Table of formation energy, density, Fermi velocity and lattice parameter a for crystals of the Cu3Au type

The table below lists the formation energy, density, Fermi velocity and lattice parameter a of 15 crystals of the Cu3Au type, calculated with LDA in VASP.

| crystal | formation energy (eV/atom) | density (g/cm³) | mean Fermi velocity (×10⁵ m/s) | a (Å) |
|---|---|---|---|---|
| V3Ag | 0.342 | 7.972 | 2.54 | 3.787 |
| Fe3Au | 0.182 | 12.340 | 3.05 | 3.661 |
| Ni3Au | 0.083 | 13.202 | 2.17 | 3.607 |
| V3Au | 0.033 | 10.648 | 2.73 | 3.793 |
| MgIn3 | -0.074 | 6.674 | 13.01 | 4.510 |
| Mg3Cd | -0.078 | 3.770 | 10.61 | 4.338 |
| Ce3Al | -0.086 | 8.073 | 1.40 | 4.514 |
| Ce3In | -0.130 | 8.954 | 1.26 | 4.630 |
| Ce3Ga | -0.203 | 9.089 | 1.48 | 4.474 |
| La3Al | -0.203 | 6.531 | 3.49 | 4.832 |
| Ce3Sn | -0.354 | 9.020 | 1.33 | 4.630 |
| ScIn3 | -0.405 | 7.586 | 5.81 | 4.401 |
| ScAl3 | -0.504 | 3.178 | 7.36 | 4.037 |
| YSn3 | -0.526 | 7.579 | 7.25 | 4.603 |
| ScGa3 | -0.572 | 6.598 | 6.89 | 3.999 |

Density and Fermi velocity run roughly against each other: the crystals with a higher density mostly have a lower Fermi velocity. An exception is found for Fe3Au and Ce3Al: Fe3Au has the higher density of the two (12.340 g/cm³ against 8.073 g/cm³), yet its Fermi velocity is higher (3.05 ×10⁵ m/s against 1.40 ×10⁵ m/s). Averaged over the 3 crystals that contain gold, the density comes to 12.063 g/cm³, while the other crystals give a mean of 7.085 g/cm³.